Table of Debye temperature, formation energy, Young's modulus and elastic constant C13 for crystals that contain zirconium

Each of the 11 crystals that contain zirconium in the table was calculated with PET-OMAD-S in UPET, and the columns give the Debye temperature, formation energy, Young's modulus and elastic constant C13 that came out.

```
crystal     structure  elastic Debye temperature (K)  formation energy (eV/atom)  Young's modulus (GPa)  C13 (GPa)
MgZr2IN3       P4/mmm                            425                     -1.3901                 150.85       26.1
ZrHfBe10       P6/mmm                            686                     -0.2392                 233.97       38.4
ZrZnH6           R-3m                            447                     -0.0649                  86.65       59.3
Zr2TaC3        I4/mmm                            599                     -0.8923                 389.87       76.8
ZrTiN2          P-6m2                            697                     -1.8472                 351.55      104.3
ZrHfRu2Sb2        R3m                            202                     -0.5585                  73.19      120.9
Zr2Ti2C3N        R-3m                            771                     -1.1559                 405.29      127.4
ZrNbCN           P3m1                            638                     -1.1953                 363.55      128.5
ZrHf2CN2         P3m1                            532                     -1.6864                 381.29      155.1
Zr2MoN3         P-3m1                            475                     -1.4054                 217.48      189.5
ZrVN2            R-3m                            665                     -1.4929                 338.19      208.8
```

If you compare two crystals from the table, the one with the higher Young's modulus usually also has the higher Debye temperature. The tendency does not hold for ZrHf2CN2 and ZrHfBe10. The Young's modulus of ZrHf2CN2 is higher, 381.29 GPa compared with 233.97 GPa, but its Debye temperature, 532 K, is lower than that of ZrHfBe10, 686 K.